For 7 crystals that contain sulfur, we calculated minimum direct gaps with RPBE as implemented in Quantum ESPRESSO 7.5, and the results are collected below. Before these calculations, the crystal structures were relaxed with a different method, PBE+D3(BJ). The mean atomic mass simply comes from the formula and is not an output of the calculations.

```
crystal   structure  mean atomic mass (u)  minimum direct gap (eV)
ZrPbS2F2       P4mm                 66.76                    1.843
MoS2            R3m                 53.36                    1.768
WMoS4         P-3m1                 68.01                    1.524
ZrS2      CdI2 type                 51.78                    1.460
MoSeS         P-6m2                 68.99                    1.432
GaInS2        P-6m2                 62.17                    1.147
SnS2           I4/m                 60.94                    0.215
```

There is no obvious pattern linking the mean atomic mass to the minimum direct gap in these results. At one end of the minimum direct gap range we find ZrPbS2F2 with 1.843 eV, and at the other end SnS2 with 0.215 eV.